Crystals of space group P6_3/mmc compared by formation energy, density and mean nearest-neighbour distance

Below are the formation energy, density and mean nearest-neighbour distance of 11 crystals of space group P6_3/mmc. They come from r2SCAN+rVV10 calculations in the unnamed code.

\begin{tabular}{lrrr}
\hline
crystal & formation energy (eV/atom) & density (g/cm³) & mean nearest-neighbour distance (Å) \\
\hline
CaClF & -3.5152 & 2.9 & 2.5036 \\
Rb3Mo2Cl9 & -1.7702 & 3.4 & 2.6343 \\
Ti2AlN & -1.3369 & 4.4 & 2.2594 \\
TaS2 & -1.2783 & 7.0 & 2.4684 \\
Pb3BPO3 & -1.2373 & 8.2 & 2.0347 \\
BaNiS3 & -1.2136 & 4.6 & 2.4785 \\
Al3Rh & -0.6815 & 5.1 & 2.4976 \\
Ta2Al3Ir & -0.6372 & 11.6 & 2.6264 \\
Ta2Al3Ni & -0.5251 & 9.6 & 2.5735 \\
WTe2 & -0.0833 & 9.5 & 2.7226 \\
Mn3Ir & 0.1203 & 13.1 & 2.4293 \\
\hline
\end{tabular}

No clear trend connects the formation energy with the mean nearest-neighbour distance in this set. The mean nearest-neighbour distance ranges from 2.0347 Å for Pb3BPO3 to 2.7226 Å for WTe2.